**Surface energy and mean nearest-neighbour distance for a set of films with (0001) faces**

Here you will find 14 films with (0001) faces, each with its surface energy and mean nearest-neighbour distance. None of these values are measured. They come from SevenNet-l3i5 calculations run in SevenNet 0.13.0.

```
crystal         crystal structure    film  surface energy (J/m²)  mean nearest-neighbour distance (Å)
Fe4Co(0001)                  R-3m  12.3 Å                   2.29                                2.323
TlMo3Te3(0001)             P6_3/m   6.9 Å                   0.58                                2.825
NiPt2(0001)             CdI2 type  12.9 Å                   1.11                                2.620
Co2Ru(0001)             CdI2 type   6.1 Å                   3.93                                2.597
AlRh3(0001)              P6_3/mmc   4.3 Å                   1.74                                2.622
GaCo3(0001)              P6_3/mmc   8.1 Å                   1.75                                2.498
EuCd2As2(0001)              P-3m1  21.8 Å                   0.38                                2.822
MgAl2(0001)             CdI2 type   7.2 Å                   0.89                                2.990
TaSi2(0001)                P6_422  10.9 Å                   1.70                                2.597
SiO2(0001)                 P3_221  12.7 Å                   2.18                                1.606
CrSi2(0001)                P6_222  12.6 Å                   1.42                                2.451
CoNi3(0001)              P6_3/mmc   4.0 Å                   1.89                                2.382
MgTiO3(0001)                  R-3   4.7 Å                   1.52                                1.844
ScCd3(0001)              P6_3/mmc   4.8 Å                   0.60                                3.003
```

The surface energy ranges from 0.38 J/m² for EuCd2As2(0001) to 3.93 J/m² for Co2Ru(0001). Across the table, a larger mean nearest-neighbour distance tends to go with a lower surface energy. Co2Ru(0001) and MgTiO3(0001) are an example where the tendency fails: the mean nearest-neighbour distance of Co2Ru(0001) is larger (2.597 Å against 1.844 Å), and still its surface energy, 3.93 J/m², is higher than the 1.52 J/m² found for MgTiO3(0001). Averaging the surface energy over the 4 crystals that contain cobalt gives 2.46 J/m². The same average over the other crystals gives 1.21 J/m².